Computed values for crystals of four elements: effective electron mass, volume per atom and formation energy

This table gives 10 crystals of four elements and their effective electron mass, volume per atom and formation energy. All values come from PBEsol+D3(BJ) calculations run in GPAW 26.7.0.

| crystal | structure | electron mass (mₑ) | volume per atom (Å³) | formation energy (eV/atom) |
|---|---|---|---|---|
| B3SbAsP | P3m1 | 0.31 | 13.920 | 0.06 |
| AlTlAsP | R3m | 0.04 | 24.099 | -0.07 |
| Ga3SbAsP | Pm | 0.05 | 23.160 | -0.19 |
| Al2GaAsP2 | P3m1 | 0.32 | 20.823 | -0.40 |
| Al5GaAs3P3 | P3m1 | 0.33 | 21.182 | -0.41 |
| CsBa2PI2 | P-6m2 | 0.40 | 40.434 | -1.61 |
| CsBa2PBr2 | P-6m2 | 0.38 | 36.837 | -1.73 |
| CsBa2PCl2 | P-6m2 | 0.49 | 34.365 | -1.80 |
| K4IBrCl2 | P2/m | 0.38 | 32.208 | -2.01 |
| AlGaIn2O6 | R3 | 0.23 | 10.769 | -2.07 |

Most crystals with a larger effective electron mass also show a larger volume per atom. B3SbAsP and AlTlAsP are an exception. B3SbAsP has the larger effective electron mass (0.31 mₑ against 0.04 mₑ). Yet its volume per atom is smaller, at 13.920 Å³ against 24.099 Å³.

An additional exception involves Al2GaAsP2 and Ga3SbAsP. Al2GaAsP2 has a larger effective electron mass, with 0.32 mₑ against 0.05 mₑ for Ga3SbAsP. Its volume per atom of 20.823 Å³ is nevertheless smaller than the 23.160 Å³ of Ga3SbAsP. Down the group, the volume per atom rises at each step: CsBa2PCl2 34.365 Å³, CsBa2PBr2 36.837 Å³, CsBa2PI2 40.434 Å³. The smallest volume per atom is found for AlGaIn2O6, with 10.769 Å³. The largest is found for CsBa2PI2, with 40.434 Å³. The 3 crystals that contain caesium have a mean volume per atom of 37.212 Å³. The others have a mean of 20.880 Å³.